### Computed values for crystals that contain indium: Debye temperature, basal-plane product of resistivity and mean free path and elastic constant C12

Below are the Debye temperature, basal-plane product of resistivity and mean free path and elastic constant C12 of 6 crystals that contain indium. All values come from calculations with PBEsol in the unnamed code.

| crystal | structure | elastic Debye temperature (K) | basal-plane product of resistivity and mean free path (×10⁻¹⁶ Ω m²) | C12 (GPa) |
|---|---|---|---|---|
| Ti2In | P6_3/mmc | 365 | 16.81 | 113.6 |
| NaIn2 | P6_3/mmc | 166 | 22.68 | 22.7 |
| InAuSn2 | P4/mmm | 102 | 8.66 | 66.7 |
| In3Rh2 | P-3m1 | 279 | 9.19 | 101.8 |
| In2Rh | I4/mcm | 262 | 7.95 | 97.3 |
| InAu2 | I4/mcm | 187 | 14.32 | 104.8 |

Crystals with a higher elastic constant C12 tend to have a higher Debye temperature as well, though not without exception. Not every pair follows the tendency. InAuSn2 has the higher elastic constant C12 (66.7 GPa, compared with 22.7 GPa for NaIn2), yet its Debye temperature is lower (102 K, compared with 166 K). The highest Debye temperature belongs to Ti2In, at 365 K. The lowest Debye temperature belongs to InAuSn2, at 102 K.